## Minimum optical phonon frequency and phonon-limited resistivity at 300 K of crystals that contain tantalum

Calculations with PBEsol in the unnamed plane-wave code were carried out for 17 crystals that contain tantalum, and the resulting minimum optical phonon frequency and phonon-limited resistivity at 300 K are collected in the table.

| crystal | min. optical phonon at Γ (cm⁻¹) | resistivity from phonons at 300 K (μΩ cm) |
|---|---|---|
| Zr2TiTaN4 (P4/mmm) | 132.78 | 25.00 |
| Ta6C5 (C2/m) | 124.22 | 29.98 |
| TaNbCN (P-6m2) | 87.78 | 25.86 |
| Ta2WCN2 (P-6m2) | 120.70 | 53.51 |
| TaNbMo2 (Cmm2) | 97.37 | 6.72 |
| TaW2N3 (P-6m2) | 103.01 | 39.66 |
| ZrTaSi2 (P4/mmm) | 84.75 | 45.00 |
| TaBe2 (cubic Laves) | 172.30 | 39.34 |
| Ta2Al3Ni (P6_3/mmc) | 113.04 | 16.94 |
| ZrTaAlC (P-6m2) | 65.71 | 34.80 |
| HfTaVC2 (R3m) | 84.98 | 50.95 |
| TaWMoAs3 (P3m1) | 111.84 | 23.45 |
| TaAlCu (Imma) | 113.35 | 23.83 |
| HfTaC2 (R-3m) | 128.24 | 14.55 |
| TaRuWMo (F-43m) | 121.87 | 40.65 |
| TaMoN2 (Pmm2) | 175.70 | 20.41 |
| TiTaRe2 (P4mm) | 114.41 | 8.78 |

No consistent tendency linking minimum optical phonon frequency to phonon-limited resistivity at 300 K can be made out from these data. Of all entries, Ta2WCN2 has the highest phonon-limited resistivity at 300 K, at 53.51 μΩ cm, while TaNbMo2 has the lowest phonon-limited resistivity at 300 K, at 6.72 μΩ cm. These results say nothing about whether all the crystals can be produced. Some of them are purely hypothetical.